# Crystals that contain sulfur: effective hole mass and band gap

For 9 crystals that contain sulfur we tabulate the effective hole mass and band gap. These are computed results, obtained with LDA using FLEUR MaX-R8.1. Before these calculations, the structures were relaxed using PBE, which is not the method used for the values here. The mean atomic mass is simply read off from the formula of each crystal, not obtained from the calculations.

| crystal | structure | hole mass (mₑ) | band gap (eV) | mean atomic mass (u) |
|---|---|---|---|---|
| Zn2TeS | P-4m2 | 0.2 | 0.686 | 72.60 |
| CdS | zinc blende | 0.2 | 0.747 | 72.23 |
| KScTeS | R3m | 0.3 | 0.646 | 60.93 |
| Be2TeS | P-4m2 | 0.3 | 1.538 | 44.42 |
| Mg3HgS4 | P3m1 | 0.4 | 1.074 | 50.22 |
| KLuS2 | R-3m | 0.5 | 2.130 | 69.55 |
| RbLuS2 | R-3m | 0.5 | 2.103 | 81.14 |
| Li4SeS | R-3m | 0.6 | 2.825 | 23.13 |
| Al2CuAgS4 | I-4 | 0.8 | 1.438 | 44.20 |

Of the crystals in the table, 3 contain tellurium. Their effective hole mass averages 0.3 mₑ, against 0.5 mₑ for the others. As a general trend, a crystal with a larger band gap tends to have a larger effective hole mass too. Compare KLuS2 with Al2CuAgS4. The band gap is 2.130 eV for KLuS2 and 1.438 eV for Al2CuAgS4, so KLuS2 has the larger band gap, but its effective hole mass is smaller: 0.5 mₑ against 0.8 mₑ. Measured band gaps are usually larger than those obtained with LDA.